In the table below are the formation energy and shear modulus of 11 crystals of space group Imm2. These values were not taken from elsewhere but calculated by us with PBEsol in VASP. The mean atomic mass depends only on the formula, so it is not an outcome of the calculations.

```
crystal      formation energy (eV/atom)  shear modulus (GPa)  mean atomic mass (u)
Al3PN2                            −1.01                 79.1                    23
Al3In2As3P2                       −0.35                 35.8                    60
Zn3Te2Se                          −0.48                 25.2                    88
Cd3SeS2                           −0.60                 16.8                    80
Cu2SiSeS2                         −0.43                 35.1                    50
MgCdHgTe3                         −0.44                 13.2                   120
Al5SbAs2P2                        −0.39                 38.5                    47
AlGa4As4P                         −0.36                 44.0                    64
ZnCdHgTe3                         −0.29                 16.4                   127
B3P2N                             −0.43                190.1                    18
Al3B2As3P2                        −0.14                 56.4                    39
```

The shear modulus ranges from 13.2 GPa for MgCdHgTe3 up to 190.1 GPa for B3P2N. In most cases, the crystals whose shear modulus is higher are those whose mean atomic mass is lower. The comparison between AlGa4As4P and Cu2SiSeS2 runs the other way. Although the shear modulus of AlGa4As4P is higher, at 44.0 GPa against 35.1 GPa, its mean atomic mass is higher, at 64 u against 50 u.